The net spin moment per atom, volume per atom and formation energy of crystals of three elements

For this comparison I took 15 crystals of three elements and calculated their net spin moment per atom, volume per atom and formation energy with PBE, using VASP. Unlike the other values, the mean atomic mass comes straight from the chemical formula.

| crystal | net moment per atom (μB) | volume per atom (Å³) | mean atomic mass (u) | formation energy (eV/atom) |
|---|---|---|---|---|
| Cr2Ni3B6 (Amm2) | 0.000 | 7.95 | 31.36 | -0.326 |
| MgFeF4 (Cmmm) | 0.667 | 11.94 | 26.02 | -2.720 |
| YZr2Co9 (R3m) | 0.772 | 13.68 | 66.81 | -0.206 |
| Ta2V3Si3 (Ibam) | 0.000 | 14.31 | 74.87 | -0.567 |
| ZrCrCo (Amm2) | 0.052 | 14.37 | 67.38 | -0.179 |
| LuCr6Ga6 (P6/mmm) | 0.000 | 14.69 | 69.64 | -0.097 |
| Cr3Al9Si (P6_3/mmc) | 0.000 | 14.70 | 32.84 | -0.183 |
| NiSb2O4 (P4_2/mbc) | 0.286 | 15.48 | 52.32 | -1.148 |
| Zr4Fe4Ge7 (I4/mmm) | 0.154 | 15.60 | 73.11 | -0.559 |
| Ca2Co10Bi3 (R3m) | 1.095 | 15.80 | 86.43 | 0.223 |
| LuGa4Ni (Cmcm) | 0.000 | 16.86 | 85.43 | -0.489 |
| Zr3AlCo2 (Fd-3m) | 0.000 | 16.96 | 69.75 | -0.379 |
| GdZnCu (Imm2) | 2.417 | 19.51 | 95.39 | -0.311 |
| GaFeHg2 (P4_2/mnm) | 0.000 | 20.15 | 131.69 | 0.129 |
| Mn4Bi3As (P-6m2) | 1.722 | 21.55 | 115.20 | 0.137 |

Here the net spin moment per atom and the volume per atom appear to go their own ways.